Below are calculated Fermi velocities for 7 crystals that contain cobalt. The values come from PBEsol calculations run in Quantum ESPRESSO. Before these calculations, all structures were relaxed with LDA. The mean atomic mass follows directly from the composition and is not a calculated quantity.

| crystal | structure | mean Fermi velocity (×10⁵ m/s) | mean atomic mass (u) |
|---|---|---|---|
| Al2CoRu | P4/mmm | 3.926 | 53 |
| MnCoAgSn | F-43m | 3.799 | 85 |
| CoMo2 | fluorite | 3.437 | 84 |
| MnCo2 | CdI2 type | 2.962 | 58 |
| Fe2CoNi | P4/mmm | 2.799 | 57 |
| TiFeCoRe | P4mm | 1.889 | 87 |
| ZnCoO2 | P3m1 | 1.028 | 39 |

In this set, knowing the mean atomic mass gives no useful indication of the Fermi velocity. Of all entries, the Fermi velocity is highest for Al2CoRu, at 3.926 ×10⁵ m/s, and lowest for ZnCoO2, at 1.028 ×10⁵ m/s.